This table covers 7 crystals of space group Pmmn that contain boron. Their lattice parameter c, lattice parameter b and volume per atom were calculated in MACE at the MACE-MPA-0 level.

| crystal | c (Å) | b (Å) | volume per atom (Å³) |
|---|---|---|---|
| InBO3 | 6.211 | 5.21 | 11.57 |
| ScBO3 | 6.111 | 5.13 | 10.80 |
| CsNa2BO3 | 5.705 | 6.36 | 15.16 |
| InBN2 | 5.656 | 6.31 | 12.64 |
| RbNa2BO3 | 5.635 | 6.19 | 14.28 |
| RuB2 | 4.099 | 4.55 | 8.89 |
| OsB2 | 4.071 | 4.56 | 8.97 |

Broadly, a larger lattice parameter b goes with a larger volume per atom in this set. InBN2 runs against this trend: its lattice parameter b is larger than that of RbNa2BO3 (6.31 Å against 6.19 Å), yet its volume per atom, at 12.64 Å³, is smaller than the 14.28 Å³ of RbNa2BO3.